Table of crystals of space group P-6m2 with their c-axis Drude plasma energy, mean nearest-neighbour distance and product of resistivity and mean free path

Here are 8 crystals of space group P-6m2 with their c-axis Drude plasma energy, mean nearest-neighbour distance and product of resistivity and mean free path. The values come from PBEsol calculations run in VASP 6.6.1. The mean atomic mass doesn't come out of the calculations at all. It is fixed by the formula.

```json
[
  {"crystal": "Ru5Mo", "c-axis Drude plasma energy (eV)": 6.67, "mean nearest-neighbour distance (Å)": 2.64, "mean atomic mass (u)": 100.22, "resistivity × mean free path (×10⁻¹⁶ Ω m²)": 5.5},
  {"crystal": "Cu2SnSb", "c-axis Drude plasma energy (eV)": 6.49, "mean nearest-neighbour distance (Å)": 2.60, "mean atomic mass (u)": 91.89, "resistivity × mean free path (×10⁻¹⁶ Ω m²)": 9.9},
  {"crystal": "Co3Rh", "c-axis Drude plasma energy (eV)": 5.19, "mean nearest-neighbour distance (Å)": 2.46, "mean atomic mass (u)": 69.93, "resistivity × mean free path (×10⁻¹⁶ Ω m²)": 6.6},
  {"crystal": "PtRu", "c-axis Drude plasma energy (eV)": 4.47, "mean nearest-neighbour distance (Å)": 2.65, "mean atomic mass (u)": 148.07, "resistivity × mean free path (×10⁻¹⁶ Ω m²)": 5.9},
  {"crystal": "TiAl", "c-axis Drude plasma energy (eV)": 3.60, "mean nearest-neighbour distance (Å)": 2.79, "mean atomic mass (u)": 37.42, "resistivity × mean free path (×10⁻¹⁶ Ω m²)": 9.8},
  {"crystal": "AlRu5", "c-axis Drude plasma energy (eV)": 3.40, "mean nearest-neighbour distance (Å)": 2.61, "mean atomic mass (u)": 88.72, "resistivity × mean free path (×10⁻¹⁶ Ω m²)": 7.5},
  {"crystal": "BaPtGe", "c-axis Drude plasma energy (eV)": 2.43, "mean nearest-neighbour distance (Å)": 2.81, "mean atomic mass (u)": 135.01, "resistivity × mean free path (×10⁻¹⁶ Ω m²)": 15.9},
  {"crystal": "Nb2VN3", "c-axis Drude plasma energy (eV)": 1.32, "mean nearest-neighbour distance (Å)": 2.15, "mean atomic mass (u)": 46.46, "resistivity × mean free path (×10⁻¹⁶ Ω m²)": 49.4}
]
```

The largest product of resistivity and mean free path here belongs to Nb2VN3, at 49.4 ×10⁻¹⁶ Ω m². The smallest product of resistivity and mean free path belongs to Ru5Mo, at 5.5 ×10⁻¹⁶ Ω m². Crystals with a larger product of resistivity and mean free path mostly have a lower c-axis Drude plasma energy, though not in every case.

It doesn't hold for Cu2SnSb and PtRu. With 9.9 ×10⁻¹⁶ Ω m² against 5.9 ×10⁻¹⁶ Ω m², Cu2SnSb has the larger product of resistivity and mean free path of the two, yet its c-axis Drude plasma energy (6.49 eV) is higher than that of PtRu (4.47 eV). Compare Cu2SnSb (product of resistivity and mean free path 9.9 ×10⁻¹⁶ Ω m², c-axis Drude plasma energy 6.49 eV) with TiAl (product of resistivity and mean free path 9.8 ×10⁻¹⁶ Ω m², c-axis Drude plasma energy 3.60 eV): close in the first, clearly apart in the second.